I ran r2SCAN+D3(BJ)-ATM calculations in the unnamed plane-wave code for 12 films that contain oxygen. The table gives the resulting surface energy, ionisation energy and minimum direct gap for each of them.

```
crystal         crystal structure    film  surface energy (J/m²)  ionisation energy (eV)  minimum direct gap (eV)
KBrO3(11-20)                  R3m   8.9 Å                  0.272                   6.854                    4.734
RbBrO3(11-20)                 R3m   9.2 Å                  0.292                   6.947                    4.666
CaSO4(100)                   Cmcm  10.5 Å                  0.447                   7.759                    6.567
Al2O3(100)                   C2/m   5.8 Å                  0.897                   7.319                    5.248
La2O3(0001)                 P-3m1  12.4 Å                  0.937                   5.734                    4.511
Sr2ZrTiO6(100)               I4/m  11.1 Å                  1.353                   6.376                    3.446
CuScO2(11-20)                R-3m   8.0 Å                  1.384                   4.137                    2.493
BaZrO3(100)                I4/mcm  11.9 Å                  1.470                   6.178                    4.100
LaScO3(001)                  Pnma   8.5 Å                  1.475                   5.945                    4.110
SrHfO3(100)                  Pnma   8.7 Å                  1.607                   6.074                    4.126
ZnAlNO(100)                Pca2_1   5.5 Å                  1.643                   5.628                    2.583
In2O3(010)                   Pbcn   8.3 Å                  1.719                   6.536                    0.803
```

I see a tendency for surface energy and minimum direct gap to move in opposite directions, with some exceptions. Not every pair fits. The minimum direct gap of SrHfO3(100) is larger than that of Sr2ZrTiO6(100) (4.126 eV against 3.446 eV), although the surface energy of SrHfO3(100) is higher (1.607 J/m² against 1.353 J/m²). The minimum direct gap ranges from 0.803 eV for In2O3(010) up to 6.567 eV for CaSO4(100).